### Calculated bulk modulus, electron–phonon coupling constant and phonon-limited resistivity at 300 K of crystals that contain carbon

The table lists bulk modulus, electron–phonon coupling constant and phonon-limited resistivity at 300 K for 12 crystals that contain carbon, calculated with PBEsol in the unnamed plane-wave code.

\begin{tabular}{lrrr}
\hline
crystal & bulk modulus (GPa) & electron–phonon coupling λ & resistivity from phonons at 300 K (μΩ cm) \\
\hline
TaNb4C2N3 (P-6m2) & 319.3 & 0.4 & 28.2 \\
Hf4CN3 (I4/mmm) & 274.6 & 0.5 & 12.3 \\
ZrAlC2 (R-3m) & 204.9 & 0.6 & 19.4 \\
Nb4CN2 (I4/mmm) & 286.1 & 0.7 & 34.0 \\
Ta2W3C5 (P-6m2) & 364.9 & 0.5 & 26.9 \\
ZrTiVC2 (R3m) & 165.6 & 0.4 & 26.2 \\
ZrTiC2 (P4/nmm) & 243.2 & 0.2 & 22.8 \\
Ti2VCN2 (I4/mmm) & 302.7 & 0.6 & 24.4 \\
HfNb2C3 (P-3m1) & 295.6 & 0.6 & 21.7 \\
HfNb2CN2 (P-3m1) & 297.9 & 1.6 & 42.1 \\
Ta2NbC3 (P-3m1) & 336.1 & 0.8 & 17.4 \\
HfAlWC (P-6m2) & 184.7 & 0.8 & 61.2 \\
\hline
\end{tabular}

Ta2W3C5 shows the highest bulk modulus here (364.9 GPa), while ZrTiVC2 shows the lowest (165.6 GPa). The electron–phonon coupling constant and the bulk modulus show no clear relation in this table. Averaged over the 3 crystals that contain zirconium, the bulk modulus is 204.6 GPa. For the rest it is 295.8 GPa.